### Exercise: comparing maximum zone-centre phonon frequency without LO shift, estimated Vickers hardness and elastic constant C11 across crystals that contain antimony

Using r2SCAN+rVV10 as implemented in VASP, the maximum zone-centre phonon frequency without LO shift, estimated Vickers hardness and elastic constant C11 were calculated for 9 crystals that contain antimony. The results are shown below.

```
crystal       structure  max. phonon at Γ, no LO shift (cm⁻¹)  estimated Vickers hardness (GPa)  C11 (GPa)
InSb        zinc blende                                   178                               3.4       65.5
InSb           wurtzite                                   180                               3.3       77.8
GaIn3Sb4          P-43m                                   194                               3.6       68.5
GaSb        zinc blende                                   224                               4.7       84.7
InAlSb2           P-4m2                                   315                               4.0       92.8
AlGa2SbAs2         P3m1                                   364                               5.9      123.2
Al3SbAs2          I-4m2                                   376                               5.9      132.0
AlGa2SbP2          P3m1                                   431                               6.8      143.7
InBSbP              R3m                                   685                               7.4      148.3
```

In this set, no crystal has an elastic constant C11 above that of InBSbP (148.3 GPa), and none has one below that of InSb (zinc blende) (65.5 GPa). Crystals with a higher maximum zone-centre phonon frequency without LO shift mostly have a higher elastic constant C11 as well. Not every pair follows this. Although GaIn3Sb4 has a higher maximum zone-centre phonon frequency without LO shift than InSb (wurtzite) (194 cm⁻¹ against 180 cm⁻¹), its elastic constant C11 is lower (68.5 GPa against 77.8 GPa).